Crystals of four elements: mean nearest-neighbour distance and formation energy

Calculations with PBEsol in CP2K gave the mean nearest-neighbour distance and formation energy of 13 crystals of four elements, which are listed in the table.

| crystal | mean nearest-neighbour distance (Å) | formation energy (eV/atom) |
|---|---|---|
| Mg2HfSnO6 (R3) | 2.04 | -2.6560 |
| ZnIn2SnO6 (P-6m2) | 2.06 | -1.3773 |
| RbHf2GaO6 (P4/mmm) | 2.07 | -2.7365 |
| Ba2TiSnO6 (Pmm2) | 2.14 | -2.6836 |
| BaHf2PbO6 (Pmm2) | 2.20 | -3.1192 |
| BaGaSnH (P3m1) | 2.22 | -0.5472 |
| BaTaAsO2 (P4/mmm) | 2.36 | -1.8861 |
| CoPt3Si3Ge (Pm) | 2.37 | -0.6278 |
| CoPtRuSi6 (I4mm) | 2.37 | -0.4519 |
| Zn2Si2SbAs3 (C2) | 2.43 | -0.0699 |
| Pd2Pt6Si7Ge (Pm) | 2.44 | -0.6699 |
| PdPt3Si2Ge2 (Pm) | 2.47 | -0.5928 |
| TiTaCo9W (P4mm) | 2.49 | -0.2258 |

In most pairs of crystals, the one with the higher formation energy also had the larger mean nearest-neighbour distance. Not every pair followed it. Mg2HfSnO6 had a higher formation energy than BaHf2PbO6 (-2.6560 eV/atom against -3.1192 eV/atom), but a mean nearest-neighbour distance of 2.04 Å, which was smaller than the 2.20 Å of BaHf2PbO6. Of all entries, Zn2Si2SbAs3 had the highest formation energy, at -0.0699 eV/atom, and BaHf2PbO6 the lowest, at -3.1192 eV/atom. The 6 crystals that contain oxygen had a mean formation energy of -2.4098 eV/atom, the others one of -0.4550 eV/atom.